This table covers 7 crystals of space group C2/m. For each one it gives the longitudinal speed of sound, maximum zone-centre phonon frequency without LO shift and shear modulus. We calculated these with PET-OMat-S, using UPET 0.3.1.

```
crystal,longitudinal speed of sound (km/s),"max. phonon at Γ, no LO shift (cm⁻¹)",shear modulus (GPa)
MnSb4,3.4,250.3,30.6
Ta6C5,5.7,699.6,152.1
Ti2VWO8,7.5,764.8,89.3
Ti6CN5,9.7,671.9,166.4
V3CN2,9.2,693.1,163.6
LiTl2Bi3Se6,2.8,162.6,15.8
SrZrAl8,5.6,337.4,28.4
```

In most cases, a higher longitudinal speed of sound goes with a higher maximum zone-centre phonon frequency without LO shift. There may be exceptions. Ti6CN5 does not fit the trend when compared with Ta6C5. It has the higher longitudinal speed of sound of the two (9.7 km/s and 5.7 km/s). However, its maximum zone-centre phonon frequency without LO shift is lower (671.9 cm⁻¹ and 699.6 cm⁻¹).